### Results for crystals of space group P-3m1, band gap and shortest interatomic distance

For 6 crystals of space group P-3m1, band gap and shortest interatomic distance were computed with PBE+D3(BJ), using the unnamed plane-wave code, and are collected below. For reference, the mean atomic mass is read off the formula rather than calculated.

```
crystal	mean atomic mass (u)	band gap (eV)	shortest distance (Å)
Li2O	9.96	2.57	1.889
Ta2N	125.30	0.00	2.167
BaH2	46.45	0.71	2.500
Na2S	26.01	1.34	2.715
GeSb4Te7	121.07	0.08	2.968
Tl2S	146.94	0.36	3.024
```

On the whole, mean atomic mass and band gap move in opposite directions. Where the mean atomic mass is higher, the band gap is mostly smaller. Not every pair follows the tendency. The mean atomic mass of Tl2S is higher than that of Ta2N (146.94 u versus 125.30 u), while its band gap of 0.36 eV is larger than the 0.00 eV of Ta2N. Range of band gap: from 0.00 eV for Ta2N up to 2.57 eV for Li2O.